Calculations with LDA in SIESTA gave the formation energy and net spin moment per atom listed here. The table holds 14 crystals that contain oxygen.

| crystal | formation energy (eV/atom) | net moment per atom (μB) |
|---|---|---|
| Ba2TiRuO6 (Pmm2) | −3.0097 | 0.000 |
| HfV2WO8 (Pmmm) | −2.9621 | 0.271 |
| RuBiO3 (cubic perovskite) | −1.0806 | 0.146 |
| Sr2NbRuO6 (P4/mbm) | −2.9252 | 0.088 |
| LiFePO4 (Pnma) | −2.2656 | 0.571 |
| Hf2TiNbO8 (Cmm2) | −3.5822 | 0.071 |
| Sr2ZrRuO6 (P4/mcc) | −3.1147 | 0.021 |
| Cr2WMoPb4O12 (I4/mmm) | −2.1224 | 0.227 |
| MgCoO2 (Pmmm) | −1.9832 | 0.000 |
| VWO5 (Amm2) | −2.6644 | 0.088 |
| NbCrO4 (Cmmm) | −2.7357 | 0.487 |
| SrCaRu2O6 (Amm2) | −2.2905 | 0.000 |
| Ba4Cr2WMoO12 (I4/mmm) | −3.0336 | 0.211 |
| AlFeBi2O6 (I4/m) | −1.9811 | 0.101 |

The formation energy of LiFePO4 is −2.2656 eV/atom. For SrCaRu2O6, it is −2.2905 eV/atom, nearly the same. But the net spin moment per atom values are 0.571 μB and 0.000 μB. In this table, formation energy and net spin moment per atom show no clear relation. Consider the 3 crystals that contain chromium. On average their net spin moment per atom is 0.308 μB. The remaining crystals average 0.123 μB.